**Summary of calculated net spin moments per atom in crystals that contain manganese**

Here we summarize vdW-DF-cx calculations in VASP of the net spin moments per atom for 10 crystals that contain manganese. All calculations start from structures relaxed with PBE. The column with the mean atomic mass needs no calculation, since it follows from the formula.

```
crystal,structure,mean atomic mass (u),net moment per atom (μB)
MnFe7N2,P4/mmm,47,2.00
Mn3Fe3O8,R-3m,33,1.72
Mn4Bi3As,P-6m2,115,1.71
Mn3Cr3O8,R-3m,32,1.64
Mn4Sb3As,P-6m2,82,1.54
Mn4AsP3,P-6m2,48,1.06
MnB,Pnma,33,0.91
MnSi,P2_13,42,0.47
NbMnP2,P-3m1,52,0.46
VMnP2,P-3m1,42,0.38
```

The mean atomic mass and the net spin moment per atom do not show any clear connection across these crystals.